## Calculated maximum gap near the Fermi level, outward shift of the neighbours and maximum shift of a host atom of titanium vacancies in crystals that contain silicon

The table below lists the maximum gap near the Fermi level, outward shift of the neighbours and maximum shift of a host atom of 9 titanium vacancies in crystals that contain silicon, all calculated with PBEsol in VASP.

\begin{tabular}{lrrrrr}
\hline
crystal & crystal structure & defect & max. gap near the Fermi level (eV) & mean outward shift of neighbours (Å) & max. shift of a host atom (Å) \\
\hline
Ti2Si3C5 & R3m & Ti vacancy (site 1 of 2), cell of 39 atoms & 0.3 & 0.1 & 0.183 \\
HfTi3Ni4Si4 & P-43m & Ti vacancy, cell of 23 atoms & 0.3 & -0.1 & 0.072 \\
TiSiC2 & P6\_3mc & Ti vacancy, cell of 31 atoms & 0.3 & 0.5 & 1.409 \\
Ti4Pt4SiGe3 & Amm2 & Ti vacancy (site 1 of 3), cell of 23 atoms & 0.4 & 0.0 & 0.049 \\
Ti2Pt2SiGe & R3m & Ti vacancy (site 1 of 2), cell of 23 atoms & 0.5 & 0.0 & 0.047 \\
Mg2TiSiO6 & R3 & Ti vacancy, cell of 39 atoms & 2.5 & 0.2 & 0.314 \\
La2Ti2SiO9 & C2/m & Ti vacancy (site 1 of 2), cell of 27 atoms & 2.6 & 0.2 & 0.318 \\
TiSiO4 & F-43m & Ti vacancy, cell of 23 atoms & 2.8 & 0.1 & 0.727 \\
TiSi2O6 & C222 & Ti vacancy, cell of 35 atoms & 3.2 & -0.1 & 0.120 \\
\hline
\end{tabular}

On the whole, the maximum shift of a host atom rises along with the outward shift of the neighbours: where the outward shift of the neighbours is larger, the maximum shift of a host atom is usually larger too. Not every pair follows the trend. Compare the Ti vacancy in Ti4Pt4SiGe3 and the Ti vacancy in TiSi2O6: the outward shift of the neighbours is 0.0 Å for the Ti vacancy in Ti4Pt4SiGe3 and -0.1 Å for the Ti vacancy in TiSi2O6, while the maximum shift of a host atom is 0.049 Å and 0.120 Å, so here the maximum shift of a host atom is smaller for the crystal whose outward shift of the neighbours is larger.